Crystals of space group Cc: computed band gap and volume per atom

The band gap and volume per atom given below were computed for 6 crystals of space group Cc at the PBE level, with VASP used for all runs.

<table>
<tr><th>crystal</th><th>band gap (eV)</th><th>volume per atom (Å³)</th></tr>
<tr><td>Cs</td><td>0.0</td><td>116.18</td></tr>
<tr><td>BeCd2Te3</td><td>1.3</td><td>30.96</td></tr>
<tr><td>AlIn2As3</td><td>0.2</td><td>27.32</td></tr>
<tr><td>Ga2BAs3</td><td>0.9</td><td>19.96</td></tr>
<tr><td>TaAlP2SO12</td><td>3.5</td><td>13.72</td></tr>
<tr><td>Al2H</td><td>0.0</td><td>12.75</td></tr>
</table>

In this set of crystals, band gap and volume per atom do not appear to be related in any clear way.